Calculations with r2SCAN in GPAW give the surface energy, electron affinity and band gap of the 10 films that contain cadmium listed in the table below.

\begin{tabular}{lrrrrr}
\hline
crystal & crystal structure & film & surface energy (J/m²) & electron affinity (eV) & band gap (eV) \\
\hline
CaCd2C3N6(010) & C2/m & 5.3 Å & 0.6 & 2.6 & 2.72 \\
CdPb2S3(100) & Immm & 8.0 Å & 0.4 & 3.2 & 1.63 \\
MgCdTe2(11-20) & R3m & 6.9 Å & 0.4 & 3.4 & 2.34 \\
Cd2Pb3Se5(010) & C2/m & 12.0 Å & 0.2 & 3.6 & 1.24 \\
MgCd2S3(010) & Imm2 & 6.1 Å & 0.5 & 3.7 & 2.63 \\
HgCdTe2(11-20) & P3m1 & 6.9 Å & 0.2 & 3.8 & 1.76 \\
CdTe(10-10) & wurtzite & 15.9 Å & 0.2 & 4.0 & 1.55 \\
CdHg2Te3(11-20) & P3m1 & 9.2 Å & 0.2 & 4.1 & 1.21 \\
MgCdSe2(11-20) & R-3m & 7.9 Å & 0.6 & 4.3 & 1.01 \\
CdHgSeS(11-20) & P3m1 & 8.5 Å & 0.3 & 4.5 & 1.57 \\
\hline
\end{tabular}

- Of all the crystals in the table, CdHgSeS(11-20) has the largest electron affinity, 4.5 eV, and CaCd2C3N6(010) the smallest, 2.6 eV.
- Crystals with a larger electron affinity tend to have a smaller band gap, though the rule is not without exceptions.
- One departure from the rule is found in MgCd2S3(010), whose electron affinity of 3.7 eV is larger than the 3.2 eV of CdPb2S3(100), while its band gap of 2.63 eV is larger than the 1.63 eV of CdPb2S3(100).
- The same kind of exception appears when HgCdTe2(11-20) is set beside Cd2Pb3Se5(010). Here HgCdTe2(11-20) has the larger electron affinity (3.8 eV, compared with 3.6 eV), and yet its band gap is larger (1.76 eV, compared with 1.24 eV).